Calculated density and lattice parameter a for crystals of space group P3m1 that contain chlorine

The values of density and lattice parameter a shown here for 7 crystals of space group P3m1 that contain chlorine come from rVV10 calculations carried out in the unnamed plane-wave code. The mean atomic mass is not a calculated result. It follows directly from the chemical formula.

| crystal | density (g/cm³) | mean atomic mass (u) | a (Å) |
|---|---|---|---|
| Al2NCl | 2.29 | 25.9 | 3.1671 |
| Ga2NCl | 3.93 | 47.2 | 3.2926 |
| FeBrCl | 4.12 | 57.1 | 3.6516 |
| FeNi2Br5Cl | 4.77 | 67.6 | 3.6839 |
| In2NCl | 4.78 | 69.8 | 3.6333 |
| Cd2FeBr5Cl | 4.85 | 79.5 | 3.9226 |
| PbCl2 | 5.04 | 92.7 | 4.4313 |

Broadly speaking, crystals whose lattice parameter a is larger mostly have a higher density too. One exception is FeBrCl against In2NCl: FeBrCl has the larger lattice parameter a (3.6516 Å against 3.6333 Å), yet its density is lower, at 4.12 g/cm³ compared with 4.78 g/cm³.